Calculated with PBE in Quantum ESPRESSO 7.5, the ionisation energy, electron affinity and band gap of 9 films that contain nitrogen are summarized in the following table.

```
crystal	crystal structure	film	ionisation energy (eV)	electron affinity (eV)	band gap (eV)
ZnCdBrN(11-20)	R3m	6.9 Å	5.3	4.66	0.628
Ge15As2N18(0001)	–	8 Å, As at the surface	5.5	4.58	0.927
Al2InN3(11-20)	P3m1	9.8 Å	5.2	4.08	1.123
YSc3Al2In3N9(010)	–	7 Å, Al at the surface	4.7	3.90	0.779
Ta3N5(001)	Cmcm	10.3 Å	4.8	3.55	1.259
ZnSiN2(010)	Pna2_1	15.8 Å	6.1	3.55	2.522
MgZrN2(10-10)	R-3m	3.7 Å	3.8	3.29	0.482
Sc2AlInN4(11-20)	P3m1	5.2 Å	4.4	3.23	1.180
Ca2NCl(11-20)	P-3m1	5.4 Å	2.7	2.23	0.456
```

- ZnSiN2(010) shows the highest ionisation energy in the set, 6.1 eV, and Ca2NCl(11-20) the lowest, 2.7 eV.
- Crystals with a higher ionisation energy tend to have a larger electron affinity as well.
- For ZnSiN2(010) and Al2InN3(11-20), the trend does not hold: the ionisation energy is 6.1 eV for ZnSiN2(010) and 5.2 eV for Al2InN3(11-20), whereas the electron affinity is 3.55 eV and 4.08 eV, respectively, so the electron affinity of ZnSiN2(010) is smaller.